How crystals of two elements compare in heat capacity at 300 K and maximum zone-centre phonon frequency without LO shift

For 11 crystals of two elements, we calculated the heat capacity at 300 K and maximum zone-centre phonon frequency without LO shift. The calculations used r2SCAN and were carried out in VASP 6.6.1.

| crystal | structure | isobaric heat capacity at 300 K (J/(K·mol of atoms)) | max. phonon at Γ, no LO shift (cm⁻¹) |
|---|---|---|---|
| VW | Fd-3m | 23.7 | 293.5 |
| GaAs | zinc blende | 23.3 | 264.7 |
| HfSe | WC type | 23.9 | 216.2 |
| Ga2Ru | Fddd | 23.7 | 294.0 |
| In2Pd | antifluorite | 25.2 | 150.6 |
| BaH2 | Pnma | 15.4 | 982.5 |
| La2O3 | R-3c | 21.9 | 515.0 |
| MgTe | zinc blende | 23.5 | 238.4 |
| TiSe | WC type | 23.2 | 285.1 |
| PtW | Pmma | 24.6 | 185.8 |
| SiC | zinc blende | 13.3 | 793.1 |

- Of all the crystals here, In2Pd has the highest heat capacity at 300 K, at 25.2 J/(K·mol of atoms). SiC has the lowest, at 13.3 J/(K·mol of atoms).
- Crystals with a higher maximum zone-centre phonon frequency without LO shift tend to have a lower heat capacity at 300 K.
- Compare Ga2Ru with GaAs. The maximum zone-centre phonon frequency without LO shift is 294.0 cm⁻¹ for Ga2Ru and 264.7 cm⁻¹ for GaAs. The heat capacity at 300 K is 23.7 J/(K·mol of atoms) for Ga2Ru and 23.3 J/(K·mol of atoms) for GaAs. So Ga2Ru has the higher maximum zone-centre phonon frequency without LO shift but the higher heat capacity at 300 K.